A table of 17 films with (100) faces that contain oxygen is given below, with the mean nearest-neighbour distance and surface energy of each. These quantities were computed with rigid-ion Morse, and LAMMPS 22 Jul 2025 was used for the calculations.

```
crystal         crystal structure    film  mean nearest-neighbour distance (Å)  surface energy (J/m²)
SnSiO4(100)               P-42_1m   4.4 Å                                1.664                    1.3
SiGeO4(100)                Pmn2_1   5.6 Å                                1.670                    1.3
MgSiO3(100)                  C2/m  15.6 Å                                1.757                    1.2
Al2O3(100)                   Pbcn  10.6 Å                                1.800                    2.6
TiSiO4(100)                  Cmmm  15.7 Å                                1.802                    2.0
ScAlO3(100)                  C2/m  18.5 Å                                1.807                    1.0
TiGeO4(100)                  Cmmm   6.4 Å                                1.810                    1.7
TiO2(100)                    C2/m  11.8 Å                                1.828                    1.3
GeSnO4(100)                Pmn2_1   9.2 Å                                1.838                    2.2
ZrGeO4(100)                 I-4m2   5.7 Å                                1.852                    1.8
ZnO(100)                 P4_2/mnm   5.6 Å                                1.891                    0.9
ZrTiO4(100)                 I-4m2   3.9 Å                                1.903                    1.7
MgZn2O3(100)                   C2   4.8 Å                                1.912                    1.3
MgZnO2(100)                  Cmmm  11.6 Å                                1.915                    2.9
Sr2TiO4(100)               I4/mmm   3.9 Å                                2.088                    1.0
Mg3ZnO4(100)               I4/mmm   4.3 Å                                2.091                    1.1
BaCaZr2O6(100)               Imm2   8.8 Å                                2.164                    2.0
```

The largest mean nearest-neighbour distance in the table is found for BaCaZr2O6(100) (2.164 Å), and the smallest mean nearest-neighbour distance for SnSiO4(100) (1.664 Å). No clear relation between surface energy and mean nearest-neighbour distance can be seen in this table.